# Calculated Debye temperature, mean nearest-neighbour distance, band gap and Poisson's ratio of crystals that contain lead

For 16 crystals that contain lead, the Debye temperature, mean nearest-neighbour distance, band gap and Poisson's ratio were calculated in VASP 6.6.1 with PBEsol, and the table collects the results.

```
crystal,elastic Debye temperature (K),mean nearest-neighbour distance (Å),band gap (eV),Poisson's ratio
HgPb2TeS2 (P3m1),108.08,2.735,0.00,0.37
LiPb (P4/mmm),160.24,3.041,0.00,0.32
Nb6SiPb (Pm-3),365.16,2.587,0.00,0.32
SiSn2Pb (P-4m2),191.94,2.701,0.00,0.30
ScPb3Se4 (Pm-3m),197.89,2.984,0.00,0.32
ZrPbN2 (R-3m),438.55,2.349,0.15,0.25
SrPbO3 (Imma),329.06,2.234,0.50,0.33
CdPbS2 (C2/m),238.35,2.695,0.52,0.31
Nb4Co4SnPb3 (P-43m),331.33,2.569,0.95,0.31
Ti2SnPbO6 (I4mm),346.83,1.969,1.06,0.27
Ca3PbTe4 (Pm-3m),218.77,3.176,1.21,0.26
Cs2Pb2I3Br3 (Cmmm),114.00,3.163,1.30,0.33
SrPbSe2 (R-3m),223.11,3.084,1.37,0.26
Ba3PbSe4 (Pm-3m),201.87,3.225,1.54,0.28
CsPbF3 (cubic perovskite),204.72,2.604,2.60,0.33
SrPbF4 (P4/mmm),281.70,2.512,4.13,0.33
```

On the whole, the mean nearest-neighbour distance fell as the Debye temperature rose, though not in every case. One exception was Ca3PbTe4: its Debye temperature was higher than that of HgPb2TeS2 (218.77 K against 108.08 K), yet its mean nearest-neighbour distance was larger (3.176 Å against 2.735 Å). SrPbSe2 and SiSn2Pb likewise departed from the tendency. With 223.11 K, SrPbSe2 had a higher Debye temperature than SiSn2Pb, which had 191.94 K, but the mean nearest-neighbour distance of SrPbSe2 (3.084 Å) was larger than that of SiSn2Pb (2.701 Å). For Debye temperature, the extremes were ZrPbN2 at 438.55 K and HgPb2TeS2 at 108.08 K.